Here are 9 carbon-doped crystals. We calculated their change in volume per atom, substitution energy and distance to the site's neighbours with PBEsol, using VASP.

\begin{tabular}{lrrrrr}
\hline
crystal & crystal structure & defect & change in volume (\%) & substitution energy (eV) & mean distance to neighbours (Å) \\
\hline
YSc2AlN4 & Cm & C-doped, cell of 32 atoms & 0.7 & 4.197 & 2.2572 \\
ScAl2GaAs4 & I4/mmm & C-doped, cell of 32 atoms & -2.2 & 1.662 & 2.1949 \\
TaNb2N3 & Cmcm & C-doped, cell of 24 atoms & 0.3 & 1.248 & 2.1902 \\
Sc2AlN3 & P-3m1 & C-doped, cell of 24 atoms & 1.1 & 4.160 & 2.1706 \\
InN & wurtzite & C-doped, cell of 36 atoms & 0.4 & 3.268 & 2.1631 \\
YGa4InN6 & P3m1 & C-doped, cell of 36 atoms & 0.4 & 3.260 & 2.0489 \\
Ga2AsN & R3m & C-doped, cell of 28 atoms & -0.6 & 1.140 & 2.0454 \\
AlGa2N3 & P3m1 & C-doped, +4.5\% biaxial strain in the (0001) plane, cell of 24 atoms & 0.5 & 3.543 & 1.9940 \\
Zn4Si3GeN8 & P1 & C-doped, cell of 32 atoms & 0.9 & 3.905 & 1.8272 \\
\hline
\end{tabular}

Put the substitution energy next to the change in volume per atom. Mostly, when one goes up, so does the other. The trend isn't perfect. Compare C-doped YSc2AlN4 with C-doped Sc2AlN3. Substitution energy: 4.197 eV and 4.160 eV. Change in volume per atom: 0.7 % and 1.1 %. So C-doped YSc2AlN4 has the higher substitution energy, but its change in volume per atom is smaller. Now group them. Crystals that contain gallium: 4 of them, mean change in volume per atom -0.5 %. All the others: mean change in volume per atom 0.7 %. We treat neutral defects only. Atoms are exchanged with the pure elements when we compute the energies.